# Calculated formation energy, effective electron mass and band gap of crystals of space group Pm

The entries of the following table give the formation energy, effective electron mass and band gap of 17 crystals of space group Pm, as computed with PBEsol in GPAW.

<table>
<tr><th>crystal</th><th>formation energy (eV/atom)</th><th>electron mass (mₑ)</th><th>band gap (eV)</th></tr>
<tr><td>CsRbGe2Cl6</td><td>−1.38</td><td>1.167</td><td>3.6</td></tr>
<tr><td>MgZn2Al2Si3N8</td><td>−0.99</td><td>0.346</td><td>2.1</td></tr>
<tr><td>Mg3ZnCdTe5</td><td>−0.63</td><td>0.129</td><td>1.4</td></tr>
<tr><td>ZrTi3O8</td><td>−3.12</td><td>1.623</td><td>3.0</td></tr>
<tr><td>NaTlH2O2</td><td>−1.04</td><td>0.588</td><td>1.9</td></tr>
<tr><td>Sc3AlGa4As8</td><td>−0.45</td><td>0.082</td><td>0.8</td></tr>
<tr><td>Al4SeS3</td><td>−0.75</td><td>0.934</td><td>1.7</td></tr>
<tr><td>LaScAlBiO6</td><td>−2.71</td><td>0.997</td><td>1.9</td></tr>
<tr><td>Si3Sn3N8</td><td>−0.37</td><td>0.291</td><td>1.5</td></tr>
<tr><td>Al3In2B3N8</td><td>−0.71</td><td>0.323</td><td>1.9</td></tr>
<tr><td>Sr2SeSO6</td><td>−2.11</td><td>0.909</td><td>3.7</td></tr>
<tr><td>ZnGeO2</td><td>−1.20</td><td>0.428</td><td>1.7</td></tr>
<tr><td>ZnCd3Te2Se2</td><td>−0.47</td><td>0.060</td><td>0.4</td></tr>
<tr><td>TaNbVSbO10</td><td>−2.17</td><td>1.513</td><td>1.2</td></tr>
<tr><td>In4TeSeS2</td><td>−0.43</td><td>0.257</td><td>0.5</td></tr>
<tr><td>Cd3HgSeS3</td><td>−0.52</td><td>0.060</td><td>0.4</td></tr>
<tr><td>HfSi5N8</td><td>−1.11</td><td>0.917</td><td>2.9</td></tr>
</table>

For the 3 crystals that contain cadmium, the effective electron mass averages 0.083 mₑ. The remaining entries average 0.741 mₑ. Sorting the crystals by effective electron mass reveals a general tendency for the formation energy to be lower where the effective electron mass is larger.

Comparing Al4SeS3 with ZnGeO2 shows a departure from the tendency: Al4SeS3 has the larger effective electron mass (0.934 mₑ versus 0.428 mₑ) but the higher formation energy (−0.75 eV/atom versus −1.20 eV/atom). The same kind of departure appears for Si3Sn3N8 and Cd3HgSeS3. The effective electron mass is larger for Si3Sn3N8 than for Cd3HgSeS3 (0.291 mₑ and 0.060 mₑ), and yet the formation energy of Si3Sn3N8 is higher (−0.37 eV/atom, compared with −0.52 eV/atom).